## Calculated bulk modulus, mean nearest-neighbour distance and elastic constant C44 across crystals of space group P4/mmm

We run SevenNet with SevenNet-0 on 12 crystals of space group P4/mmm and report their calculated bulk modulus, mean nearest-neighbour distance and elastic constant C44 in the table.

```
crystal    bulk modulus (GPa)  mean nearest-neighbour distance (Å)  C44 (GPa)
ZnFeCo2                142.58                                2.472      93.04
Sr2TaSnO6              132.13                                2.211      51.59
V2Ni2N                 221.33                                2.054      50.21
LiErAg2                 52.47                                3.019      31.13
Cd2TeSe                 53.86                                2.978      18.91
Al2Pt8Te               148.27                                2.715       8.60
SrCa6Ge                 18.08                                3.527       6.79
Mg6CdSn                 38.92                                3.137       4.87
TiPbTeO2                87.60                                2.358       4.66
Rb2IBr                  12.64                                3.728       3.26
Cs2IBr                   5.90                                3.909       2.73
K2IBr                   14.92                                3.596       2.14
```

Crystals with a higher bulk modulus mostly have a higher elastic constant C44 as well. An exception is V2Ni2N, whose bulk modulus of 221.33 GPa is higher than that of ZnFeCo2 (142.58 GPa), while its elastic constant C44, 50.21 GPa, is lower than that of ZnFeCo2, 93.04 GPa.

The elastic constant C44 ranges from 2.14 GPa for K2IBr to 93.04 GPa for ZnFeCo2. For the 3 crystals that contain bromine, the mean elastic constant C44 is 2.71 GPa, while the remaining crystals average 29.98 GPa.